The table lists the mean nearest-neighbour distance, minimum direct gap and surface energy of 6 films that contain oxygen, calculated with HSE06 in the unnamed code.

| crystal | crystal structure | film | mean nearest-neighbour distance (Å) | minimum direct gap (eV) | surface energy (J/m²) |
|---|---|---|---|---|---|
| Li3AlGa2O6(010) | Cm | 4.6 Å | 1.76 | 4.02 | 0.9 |
| SrSnO3(001) | Pnma | 11.4 Å | 2.11 | 2.94 | 1.3 |
| ThZrTiO6(010) | Cm | 5.8 Å | 1.94 | 5.07 | 1.0 |
| Mg2ZnCdO4(11-20) | P3m1 | 5.0 Å | 1.93 | 3.12 | 1.1 |
| SnO2(101) | rutile | 13.3 Å | 2.03 | 2.33 | 1.6 |
| RbReO4(001) | I4_1/a | 6.5 Å | 1.93 | 6.06 | 0.1 |

Among these crystals, the mean nearest-neighbour distance is largest for SrSnO3(001) (2.11 Å) and smallest for Li3AlGa2O6(010) (1.76 Å). Crystals with a higher surface energy tend to have a larger mean nearest-neighbour distance as well. The trend does not hold for Li3AlGa2O6(010) relative to RbReO4(001). The surface energy is higher for Li3AlGa2O6(010) (0.9 J/m²) than for RbReO4(001) (0.1 J/m²), while the mean nearest-neighbour distance is smaller for Li3AlGa2O6(010) (1.76 Å) than for RbReO4(001) (1.93 Å).